**Films with (001) faces: ionisation energy and band gap**

Below are the ionisation energy and band gap for 6 films with (001) faces. All values were calculated with PBE+D3(BJ) using CP2K. The crystal structures were relaxed beforehand with PBE, a different method from the one used for these values.

\begin{tabular}{lrrrr}
\hline
crystal & crystal structure & film & ionisation energy (eV) & band gap (eV) \\
\hline
MgGeO3(001) & C2/c & 10.3 Å & 6.728 & 2.0 \\
MgSiO3(001) & C2/m & 11.1 Å & 6.187 & 2.4 \\
CsGaS2(001) & C2/c & 13.8 Å & 5.209 & 2.6 \\
KSbS2(001) & C2/c & 5.9 Å & 4.964 & 1.5 \\
Mg2ZnO3(001) & Immm & 4.5 Å & 3.912 & 0.4 \\
Rb5H4Cl(001) & I4/mmm & 12.4 Å & 3.588 & 2.8 \\
\hline
\end{tabular}

Sorting by band gap does not bring the ionisation energy into any recognisable order for this set. Splitting the table, the 3 crystals that contain oxygen give a mean ionisation energy of 5.609 eV and the remaining ones 4.587 eV. At the top of the range of ionisation energy is MgGeO3(001) with 6.728 eV. At the bottom is Rb5H4Cl(001) with 3.588 eV.